The table below lists the outward shift of the neighbours and density of states near the Fermi level of 13 point defects in crystals that contain copper, all calculated with PBEsol in VASP 6.6.1.

| crystal | crystal structure | defect | mean outward shift of neighbours (Å) | DOS within 0.4 eV of the Fermi level (states/eV per atom) |
|---|---|---|---|---|
| KCu4Se3 | P4/mmm | Cu vacancy, cell of 31 atoms | −0.1 | 0.52 |
| MgCuPI | Pmm2 | P-on-Cu antisite, cell of 32 atoms | −0.1 | 0.40 |
| AlCu | C2/m | Cu vacancy (site 1 of 3), cell of 29 atoms | −0.1 | 0.21 |
| LuCu5 | I-4m2 | Lu vacancy, −2% biaxial strain in the (001) plane, cell of 23 atoms | 0.0 | 0.43 |
| CuIr | WC type | Cu vacancy, cell of 35 atoms | 0.0 | 1.11 |
| Cu | P6_3/mmc | Cu vacancy (site 1 of 2), cell of 35 atoms | 0.0 | 0.29 |
| Cu4SbAs | P4mm | Cu vacancy (next to 1 As, 4 Cu and 4 Sb), cell of 23 atoms | 0.0 | 0.32 |
| Al3Ni2Cu | Cmmm | Ni-on-Cu antisite, cell of 24 atoms | 0.0 | 0.33 |
| Al4CuRu | R-3m | Cu vacancy, cell of 23 atoms | 0.0 | 0.39 |
| KCu4S3 | P4/mmm | K vacancy, cell of 31 atoms | 0.0 | 0.56 |
| ZrCu5 | F-43m | Cu vacancy (16-fold site), cell of 23 atoms | 0.0 | 0.50 |
| InNi2CuSb | P3m1 | In-on-Sb antisite, cell of 30 atoms | 0.0 | 0.42 |
| Al2Cu | Cmmm | Al-on-Cu antisite, cell of 36 atoms | 0.1 | 0.35 |

The density of states near the Fermi level ranges from 0.21 states/eV per atom for the Cu vacancy in AlCu to 1.11 states/eV per atom for the Cu vacancy in CuIr. Sorting the crystals by density of states near the Fermi level reveals no consistent pattern in their outward shift of the neighbours.